**Comparing volume per atom, formation energy and band gap across crystals that contain silicon**

We calculated volume per atom, formation energy and band gap for 9 crystals that contain silicon. The method was r2SCAN+D4 and the program was VASP. The results are collected in the table below. Keep in mind that the mean atomic mass is fixed by the formula. It is not an outcome of the calculations.

| crystal | mean atomic mass (u) | volume per atom (Å³) | formation energy (eV/atom) | band gap (eV) |
|---|---|---|---|---|
| Zn2Si (antifluorite) | 53 | 16.393 | 0.109 | 0.0 |
| Mg3ZnSi2 (Pn-3m) | 32 | 19.783 | -0.117 | 0.0 |
| Si2Te3S (Cm) | 79 | 33.509 | -0.218 | 1.0 |
| Si2TeS3 (Cm) | 47 | 28.114 | -0.598 | 2.2 |
| ZnSiN2 (R3m) | 30 | 10.380 | -0.731 | 1.2 |
| LaZnSi (P6_3/mmc) | 77 | 22.306 | -0.737 | 0.0 |
| SiS2 (Ibam) | 31 | 24.474 | -0.815 | 3.2 |
| Si3N4 (I-43d) | 20 | 9.488 | -1.301 | 4.7 |
| Si3N4 (P6_3/m) | 20 | 10.333 | -1.392 | 5.0 |

The largest volume per atom in this set belongs to Si2Te3S, and the smallest volume per atom belongs to Si3N4 (I-43d). Their values are 33.509 Å³ and 9.488 Å³. Most crystals with a larger volume per atom also have a higher mean atomic mass. This is a tendency, not a strict rule. SiS2 and Zn2Si go against this tendency. SiS2 has the larger volume per atom of the two (24.474 Å³ and 16.393 Å³), but its mean atomic mass of 31 u is lower than that of Zn2Si, which is 53 u. Another exception is Si2TeS3 compared with LaZnSi. Si2TeS3 has the larger volume per atom, 28.114 Å³ against 22.306 Å³. Yet its mean atomic mass is lower, 47 u compared with 77 u. Of the crystals in the table, 3 contain nitrogen. These have a mean volume per atom of 10.067 Å³. The other crystals have a mean of 24.096 Å³.